**Fermi velocity and density of states near the Fermi level computed for crystals that contain selenium**

Calculated Fermi velocity and density of states near the Fermi level of 15 crystals that contain selenium (LDA, FLEUR). The crystal structures had been relaxed with rev-vdW-DF2 before these calculations. The formula alone gives the mean atomic mass. It is not a calculated result.

| crystal | structure | mean atomic mass (u) | mean Fermi velocity (×10⁵ m/s) | DOS within 0.2 eV of the Fermi level (states/eV per atom) |
|---|---|---|---|---|
| FeSe | zinc blende | 67 | 3.4 | 1.2 |
| MnFeSe2 | P-4m2 | 67 | 2.1 | 1.0 |
| FeNiSe2 | P-4m2 | 68 | 2.4 | 1.0 |
| ReSeS | R3m | 99 | 3.3 | 0.7 |
| CrFeSe2 | P-4m2 | 66 | 2.4 | 0.6 |
| MnNiSe2 | R3m | 68 | 3.0 | 0.6 |
| TaSe2 | CdI2 type | 113 | 5.3 | 0.5 |
| FeCoSe2 | P-4m2 | 68 | 3.5 | 0.5 |
| TiTeSe | P3m1 | 85 | 3.5 | 0.5 |
| WSe2 | CdI2 type | 114 | 4.1 | 0.4 |
| PtTeSe | P3m1 | 134 | 5.2 | 0.4 |
| TiSe2 | CdI2 type | 69 | 3.9 | 0.3 |
| PtSe2 | CdI2 type | 118 | 4.2 | 0.2 |
| AlCuSe2 | Amm2 | 62 | 8.5 | 0.2 |
| SnSe | NiAs type | 99 | 6.2 | 0.2 |

In most cases a crystal with a higher Fermi velocity has a lower density of states near the Fermi level. Compared with TiSe2, TaSe2 has the higher Fermi velocity (5.3 ×10⁵ m/s against 3.9 ×10⁵ m/s), yet its density of states near the Fermi level of 0.5 states/eV per atom is higher than the 0.3 states/eV per atom of TiSe2.